Point defects in crystals that contain hafnium: density of states near the Fermi level, change in volume per atom and distance to the site's neighbours

The table below lists the density of states near the Fermi level, change in volume per atom and distance to the site's neighbours of 9 point defects in crystals that contain hafnium, and every value in it was calculated with PBEsol in VASP.

| crystal | crystal structure | defect | DOS within 0.4 eV of the Fermi level (states/eV per atom) | change in volume (%) | mean distance to neighbours (Å) |
|---|---|---|---|---|---|
| Hf2Ti2CN3 | P4/mmm | Si-doped, cell of 32 atoms | 0.37 | 3.294 | 2.368 |
| HfTiSi2 | Pmn2_1 | 25% Zr | 0.34 | 2.448 | 2.685 |
| HfTi3Si4 | Pm | 12.5% As | 0.41 | 0.759 | 2.614 |
| Hf3CN2 | P2/m | 12.5% O | 0.27 | 0.148 | 2.326 |
| Zr2Hf5NbN8 | Pm | 6.25% O | 0.31 | 0.064 | 2.326 |
| Hf2TiC3 | P2/m | 12.5% Sc | 0.17 | -0.070 | 2.320 |
| Hf2SnC | P6_3/mmc | 12.5% N | 0.35 | -0.612 | 2.256 |
| HfTiC2 | P4/mmm | V-doped, cell of 32 atoms | 0.19 | -0.687 | 2.196 |
| Hf3C2N | I4/mmm | W-doped, cell of 30 atoms | 0.20 | -1.075 | 2.267 |

There is a clear trend between the density of states near the Fermi level and the change in volume per atom. On the whole, the crystals with a higher density of states near the Fermi level also show a larger change in volume per atom. An exception can be found in Hf2SnC with 12.5% N and Hf3CN2 with 12.5% O. With 0.35 states/eV per atom, Hf2SnC with 12.5% N has a higher density of states near the Fermi level than Hf3CN2 with 12.5% O with 0.27 states/eV per atom, yet its change in volume per atom (-0.612 %) is smaller than the change in volume per atom of Hf3CN2 with 12.5% O (0.148 %). If we separate the crystals that contain carbon from the others, we find a mean density of states near the Fermi level of 0.26 states/eV per atom for these 6 and 0.35 states/eV per atom for the remaining ones.